This table holds calculated values, not measured ones: the densities of states at the Fermi level of 7 crystals of four elements, obtained with PBE in CP2K 2026.2. Before these calculations, I relaxed the crystal structures with LDA. Unlike the other columns, the mean atomic mass follows from the formula alone.

\begin{tabular}{lrrr}
\hline
crystal & structure & DOS at the Fermi level (states/eV per atom) & mean atomic mass (u) \\
\hline
NiPt5Si2Ge2 & Cm & 0.388 & 124 \\
TiVPb2Se6 & Pmm2 & 0.152 & 99 \\
TiVPb2S6 & Pmm2 & 0.180 & 71 \\
TiVPb2O6 & Pmm2 & 0.293 & 61 \\
La2AlRuO6 & P4/mmm & 0.366 & 50 \\
La2AlFeO6 & P4/mmm & 0.227 & 46 \\
La2MnAlO6 & P4/mmm & 0.219 & 46 \\
\hline
\end{tabular}

The mean atomic mass and the density of states at the Fermi level do not appear to be related in any clear way here. Averaged over the 3 crystals that contain lead, the density of states at the Fermi level is 0.208 states/eV per atom, compared with 0.300 states/eV per atom for the remaining crystals.